**Values of elastic constant C12, elastic constant C13 and estimated Vickers hardness in crystals of three elements**

The elastic constant C12, elastic constant C13 and estimated Vickers hardness of 13 crystals of three elements are given in the table. All of them were obtained from calculations with PBEsol in SIESTA 5.4.2.

| crystal | structure | C12 (GPa) | C13 (GPa) | estimated Vickers hardness (GPa) |
|---|---|---|---|---|
| GaBN2 | R3m | 168.1 | 109.8 | 20.6 |
| Ga2SbP | P3m1 | 41.1 | 27.5 | 5.4 |
| Al3SbAs2 | P3m1 | 39.4 | 33.6 | 5.3 |
| InBP2 | P-4m2 | 37.8 | 69.7 | 8.5 |
| GaBP2 | P-4m2 | 34.5 | 72.0 | 12.6 |
| AlInP2 | P-4m2 | 33.8 | 57.9 | 5.7 |
| AlIn2P3 | I-4m2 | 32.5 | 55.9 | 5.4 |
| AlGa2P3 | I-4m2 | 32.2 | 61.1 | 7.5 |
| GaInSb2 | P3m1 | 31.8 | 23.9 | 3.5 |
| In3AsP2 | I-4m2 | 28.9 | 49.2 | 4.5 |
| AlGa2As3 | I-4m2 | 26.9 | 51.5 | 6.3 |
| AlIn2Sb3 | I-4m2 | 21.7 | 35.9 | 3.6 |
| AlGa2Sb3 | I-4m2 | 20.9 | 38.4 | 4.6 |

Of the crystals in the table, GaBN2 has the highest estimated Vickers hardness (20.6 GPa) and GaInSb2 the lowest estimated Vickers hardness (3.5 GPa). On the whole, the estimated Vickers hardness goes up with the elastic constant C13: where the elastic constant C13 is higher, the estimated Vickers hardness is mostly higher too.

An example that does not fit is In3AsP2, whose elastic constant C13 of 49.2 GPa is higher than the 27.5 GPa of Ga2SbP, while its estimated Vickers hardness, at 4.5 GPa, is lower than the 5.4 GPa of Ga2SbP. Take AlGa2P3 7.5 GPa, AlGa2As3 6.3 GPa, AlGa2Sb3 4.6 GPa. Only one element is replaced each time, by the next one down the same group, and the estimated Vickers hardness goes down at each step. The 3 crystals that contain boron have a mean estimated Vickers hardness of 13.9 GPa, the others one of 5.2 GPa.